Survey of change in volume per atom and distance to the site's neighbours in point defects in crystals that contain selenium

The table below lists the change in volume per atom and distance to the site's neighbours of 19 point defects in crystals that contain selenium, all calculated with rev-vdW-DF2 in VASP 6.6.1.

<table>
<tr><th>crystal</th><th>crystal structure</th><th>defect</th><th>change in volume (%)</th><th>mean distance to neighbours (Å)</th></tr>
<tr><td>HfSn4Se10</td><td>P-3m1</td><td>25% Bi</td><td>0.7</td><td>2.88</td></tr>
<tr><td>Mo2Te3Se</td><td>P3m1</td><td>Fe-doped, −2.25% biaxial strain in the (0001) plane, cell of 24 atoms</td><td>−0.2</td><td>2.64</td></tr>
<tr><td>BiSb3Te5Se</td><td>R3m</td><td>Cd-doped, cell of 30 atoms</td><td>−1.3</td><td>3.06</td></tr>
<tr><td>WTeSe</td><td>Pnnm</td><td>Bi-doped, cell of 24 atoms</td><td>0.3</td><td>2.88</td></tr>
<tr><td>Mo2SeS3</td><td>P2_1/m</td><td>8.33% P</td><td>−0.9</td><td>2.42</td></tr>
<tr><td>SbSeI</td><td>Pnma</td><td>12.5% Te</td><td>−0.6</td><td>3.03</td></tr>
<tr><td>Sb2Te2Se</td><td>P-1</td><td>As-doped, cell of 30 atoms</td><td>−0.8</td><td>2.96</td></tr>
<tr><td>PtSe2</td><td>CdI2 type</td><td>Ag-doped, cell of 27 atoms</td><td>0.1</td><td>2.67</td></tr>
<tr><td>TiSe2</td><td>CdI2 type</td><td>Sn-doped, cell of 27 atoms</td><td>3.2</td><td>2.71</td></tr>
<tr><td>TaMoSe2S2</td><td>P-6m2</td><td>Fe-doped, cell of 24 atoms</td><td>−2.5</td><td>2.35</td></tr>
<tr><td>TaSnSe2S2</td><td>Pm</td><td>Cl-doped, cell of 24 atoms</td><td>0.0</td><td>2.78</td></tr>
<tr><td>GaIn3Se4</td><td>P3m1</td><td>Pb-doped, cell of 32 atoms</td><td>2.3</td><td>2.88</td></tr>
<tr><td>W4Te3Se2S3</td><td>Pm</td><td>25% Sb</td><td>2.6</td><td>2.85</td></tr>
<tr><td>BiSbTe2Se</td><td>Cm</td><td>Cd-doped, cell of 30 atoms</td><td>−1.6</td><td>3.04</td></tr>
<tr><td>Pt2SnSe6</td><td>P-3m1</td><td>16.7% Sb</td><td>3.0</td><td>3.17</td></tr>
<tr><td>Mo4Se3S5</td><td>P3m1</td><td>25% Fe</td><td>−2.1</td><td>2.34</td></tr>
<tr><td>MoSeS</td><td>P-6m2</td><td>Sb-doped, +2% biaxial strain in the (0001) plane, cell of 24 atoms</td><td>1.3</td><td>2.78</td></tr>
<tr><td>AlInTeSe</td><td>P3m1</td><td>25% Sb</td><td>1.5</td><td>2.66</td></tr>
<tr><td>NbMoSe3S</td><td>P3m1</td><td>In-doped, cell of 36 atoms</td><td>2.1</td><td>2.77</td></tr>
</table>

The largest change in volume per atom belongs to Sn-doped TiSe2 and the smallest change in volume per atom to Fe-doped TaMoSe2S2, with 3.2 % and −2.5 % respectively. Across this set, knowing the distance to the site's neighbours of a crystal says little about its change in volume per atom. Close in distance to the site's neighbours (2.88 Å and 2.85 Å), Bi-doped WTeSe and W4Te3Se2S3 with 25% Sb still end up well apart in change in volume per atom (0.3 % and 2.6 %).